# Density and volume per atom of crystals that contain vanadium: calculated values

For 12 crystals that contain vanadium, the density and volume per atom were computed with PBE in VASP, and the results appear in the table. The average atomic mass came from the formula alone, not from the calculations.

```json
[
  {"crystal": "Rb2V (Pn-3m)", "mean atomic mass (u)": 74.0, "density (g/cm³)": 1.56, "volume per atom (Å³)": 78.58},
  {"crystal": "CaV2 (fluorite)", "mean atomic mass (u)": 47.3, "density (g/cm³)": 2.72, "volume per atom (Å³)": 28.91},
  {"crystal": "V2MoS6 (P-31m)", "mean atomic mass (u)": 43.4, "density (g/cm³)": 3.57, "volume per atom (Å³)": 20.15},
  {"crystal": "NaV (R-3m)", "mean atomic mass (u)": 37.0, "density (g/cm³)": 3.17, "volume per atom (Å³)": 19.34},
  {"crystal": "NbVS3 (cubic perovskite)", "mean atomic mass (u)": 48.0, "density (g/cm³)": 4.26, "volume per atom (Å³)": 18.72},
  {"crystal": "VSbS4 (F-43m)", "mean atomic mass (u)": 50.2, "density (g/cm³)": 4.73, "volume per atom (Å³)": 17.62},
  {"crystal": "VCd (P4/mmm)", "mean atomic mass (u)": 81.7, "density (g/cm³)": 8.03, "volume per atom (Å³)": 16.89},
  {"crystal": "VMo3 (Cu3Au type)", "mean atomic mass (u)": 84.7, "density (g/cm³)": 9.04, "volume per atom (Å³)": 15.55},
  {"crystal": "VMoS4 (F-43m)", "mean atomic mass (u)": 45.9, "density (g/cm³)": 5.20, "volume per atom (Å³)": 14.65},
  {"crystal": "VSi2 (I4/mmm)", "mean atomic mass (u)": 35.7, "density (g/cm³)": 4.62, "volume per atom (Å³)": 12.84},
  {"crystal": "VMn (CsCl type)", "mean atomic mass (u)": 52.9, "density (g/cm³)": 7.42, "volume per atom (Å³)": 11.85},
  {"crystal": "VAl4N5 (P-1)", "mean atomic mass (u)": 22.9, "density (g/cm³)": 4.45, "volume per atom (Å³)": 8.54}
]
```

The density and the volume per atom tended to move in opposite directions in this table. One exception was VCd compared with VAl4N5. Its density was higher, at 8.03 g/cm³ versus 4.45 g/cm³, but its volume per atom, at 16.89 Å³, was larger than the 8.54 Å³ of VAl4N5.

The higher density of VCd came entirely from the weight of its atoms. They averaged 81.7 u, while those of VAl4N5 averaged 22.9 u. That difference outweighed the larger volume per atom of VCd, because density is mean atomic mass divided by volume per atom. Among these crystals, Rb2V had the largest volume per atom, at 78.58 Å³, and VAl4N5 the smallest, at 8.54 Å³.